The following values of lattice parameter a and density for 15 crystals of the Cu3Au type are calculated, not measured. The calculations used optB88-vdW as implemented in SIESTA 5.4.2. The mean atomic mass is not a calculated result but follows directly from the formula.

| crystal | mean atomic mass (u) | a (Å) | density (g/cm³) |
|---|---|---|---|
| NiPt3 | 160.98 | 3.89 | 18.2 |
| NiW3 | 152.55 | 3.90 | 17.1 |
| MnNi3 | 57.75 | 3.54 | 8.6 |
| ZrIr3 | 166.97 | 3.98 | 17.6 |
| HgPt3 | 196.46 | 4.08 | 19.2 |
| FePt3 | 160.27 | 3.92 | 17.7 |
| ZrAl3 | 43.04 | 4.13 | 4.0 |
| Ag3Sn | 110.58 | 4.28 | 9.4 |
| Al3Ag | 47.20 | 4.11 | 4.5 |
| FeNi3 | 57.98 | 3.54 | 8.7 |
| ZrHg3 | 173.25 | 4.37 | 13.8 |
| HfIr3 | 188.79 | 3.97 | 20.0 |
| Pt3Sn | 175.99 | 4.08 | 17.2 |
| FePd3 | 93.78 | 3.89 | 10.6 |
| AlPt3 | 153.06 | 3.93 | 16.7 |

There is a broad tendency for the density and the mean atomic mass to rise together, with some exceptions. NiPt3 does not follow this pattern: its density is higher than that of Pt3Sn (18.2 g/cm³ against 17.2 g/cm³), yet its mean atomic mass is lower (160.98 u against 175.99 u). The volume per atom of Pt3Sn is 16.988 Å³, compared with 14.668 Å³ for NiPt3. Since density is mean atomic mass divided by volume per atom, this is why Pt3Sn is the less dense crystal even though its atoms are heavier. The 3 crystals that contain aluminium have a mean density of 8.4 g/cm³. For the remainder the mean is 14.8 g/cm³.